Here we compare 7 crystals of the CsCl type by their density, density of states near the Fermi level and lattice parameter a. The values are not measured but calculated, with PBE+D3 in VASP.

```
crystal  density (g/cm³)  DOS within 0.2 eV of the Fermi level (states/eV per atom)  a (Å)
ZnAu              13.734                                                      0.238  3.166
LiPb               8.208                                                      0.343  3.512
InAu              12.494                                                      0.436  3.460
LaMg               4.560                                                      1.014  3.902
LaZn               6.661                                                      1.019  3.707
LaAg               7.497                                                      1.100  3.795
LaHg               9.814                                                      1.408  3.858
```

- On the whole, the lattice parameter a is smaller where the density is higher, though the tendency is not without exceptions.
- Not every pair fits, however. For LaHg and LaZn the density is 9.814 g/cm³ and 6.661 g/cm³, and the lattice parameter a is 3.858 Å and 3.707 Å, so the higher density here goes with the larger lattice parameter a.
- No crystal in the table exceeds LaMg in lattice parameter a, which reaches 3.902 Å there, and none falls below ZnAu, at 3.166 Å.